On the change in volume per atom and distance to the site's neighbours of point defects in crystals that contain arsenic

For 19 point defects in crystals that contain arsenic, the change in volume per atom and distance to the site's neighbours were calculated with MACE-MPA-0 using MACE, and the results are given in the following table.

| crystal | crystal structure | defect | change in volume (%) | mean distance to neighbours (Å) |
|---|---|---|---|---|
| BaMn2As2 | I4/mmm | La-doped, cell of 25 atoms | −2.35 | 3.638 |
| Al3Ga2As3P2 | Cm | 11.1% Si | −1.09 | 2.374 |
| CaMgAsI | Pmm2 | S-doped, cell of 32 atoms | −0.79 | 2.591 |
| Al3Ga3SbAs5 | P3m1 | 16.7% Si | −0.63 | 2.547 |
| AlGa2As3 | P3m1 | Se-doped, cell of 24 atoms | −0.24 | 2.577 |
| Al4Ga2As3P3 | P3m1 | Ge-doped, cell of 48 atoms | −0.18 | 2.431 |
| HfMoAs4 | Cm | Zn-doped, cell of 36 atoms | −0.09 | 2.926 |
| AlGa3In2As6 | P3m1 | Ge-doped, cell of 48 atoms | 0.14 | 2.553 |
| In3AsPN | P3m1 | C-doped, cell of 24 atoms | 0.42 | 2.307 |
| Al5As4P | R3m | Sn-doped, cell of 30 atoms | 0.62 | 2.624 |
| NaScAg2As2 | P-62m | Ca-doped, cell of 36 atoms | 1.06 | 3.286 |
| Al4Ga4As5P3 | Pm | Ge-doped, cell of 32 atoms | 1.16 | 2.470 |
| AlGa7As8 | Pm | Te-doped, cell of 32 atoms | 1.22 | 2.715 |
| Ga6Sb2AsP3 | C2 | In-doped, cell of 36 atoms | 1.38 | 2.669 |
| CdGeAs2 | Aem2 | 12.5% Sb | 1.46 | 2.715 |
| Ga3AlAs4 | Cm | Pb-doped, cell of 32 atoms | 1.87 | 2.698 |
| LiFeAs | P4/nmm | Cd-doped, cell of 24 atoms | 2.53 | 2.846 |
| GaB2As3 | P3m1 | Si-doped, cell of 24 atoms | 4.40 | 2.328 |
| NaMnAs | P4/nmm | Mg-doped, cell of 24 atoms | 5.90 | 2.627 |

The change in volume per atom and the distance to the site's neighbours did not appear to be related in any clear way for these crystals.